I calculated the mean nearest-neighbour distance, effective electron mass and band gap of 9 crystals that contain germanium with r2SCAN+D3(BJ), using VASP, and the values are collected below. The mean atomic mass is not a calculated result but follows from the formula.

| crystal | structure | mean nearest-neighbour distance (Å) | electron mass (mₑ) | mean atomic mass (u) | band gap (eV) |
|---|---|---|---|---|---|
| SiGeS4 | I4_1/a | 2.16 | 0.4 | 38.16 | 1.5 |
| La2GeI2 | R-3m | 3.17 | 0.5 | 120.85 | 0.6 |
| GeBr4 | P2_1/c | 2.28 | 1.0 | 78.45 | 3.4 |
| GeO2 | rutile | 1.88 | 0.3 | 34.88 | 2.4 |
| Si3GeO8 | P3 | 1.62 | 0.6 | 23.74 | 5.4 |
| SiGeBi2Te6 | P31m | 2.63 | 0.2 | 128.43 | 0.8 |
| Ge2H2O3 | R-3 | 1.61 | 0.9 | 27.90 | 4.9 |
| GeSeS | Pc | 2.27 | 0.6 | 61.22 | 1.9 |
| GePbP2 | P3m1 | 2.41 | 0.3 | 85.44 | 0.4 |

Si3GeO8 has the largest band gap in the table (5.4 eV), and GePbP2 has the smallest band gap (0.4 eV). Most crystals with a higher mean atomic mass have a smaller band gap. An exception to this tendency: GeBr4 has a mean atomic mass of 78.45 u, above the 38.16 u of SiGeS4, but its band gap (3.4 eV) is larger than that of SiGeS4 (1.5 eV). Averaged over the 3 crystals that contain oxygen, the band gap is 4.2 eV, against 1.4 eV for the rest.